We report calculated band gap and maximum instantaneous d-shell moment for 8 crystals of two elements. Calculations used PBEsol+DMFT in w2dynamics 1.1.5 on the bands of Quantum ESPRESSO 7.5. Crystal structures were relaxed beforehand with HSE06. The DMFT results are for the paramagnetic state at 600 K.

```json
[
  {"crystal": "TiO2", "structure": "Pbcn", "band gap (eV)": 4.08, "max. instantaneous moment of a d shell (μB)": 1.2},
  {"crystal": "FeSi", "structure": "P2_13", "band gap (eV)": 0.00, "max. instantaneous moment of a d shell (μB)": 1.6},
  {"crystal": "RuSi", "structure": "P2_13", "band gap (eV)": 0.21, "max. instantaneous moment of a d shell (μB)": 1.4},
  {"crystal": "MoO2", "structure": "fluorite", "band gap (eV)": 1.84, "max. instantaneous moment of a d shell (μB)": 2.2},
  {"crystal": "Al2Ru", "structure": "Fddd", "band gap (eV)": 0.00, "max. instantaneous moment of a d shell (μB)": 1.4},
  {"crystal": "MnTe", "structure": "zinc blende", "band gap (eV)": 2.29, "max. instantaneous moment of a d shell (μB)": 4.8},
  {"crystal": "MnS", "structure": "wurtzite", "band gap (eV)": 2.90, "max. instantaneous moment of a d shell (μB)": 4.8},
  {"crystal": "RuGe", "structure": "P2_13", "band gap (eV)": 0.00, "max. instantaneous moment of a d shell (μB)": 1.5}
]
```

The 3 crystals that contain ruthenium have a mean band gap of 0.07 eV, against 2.22 eV for the remainder. No correlation between band gap and maximum instantaneous d-shell moment can be identified from these values.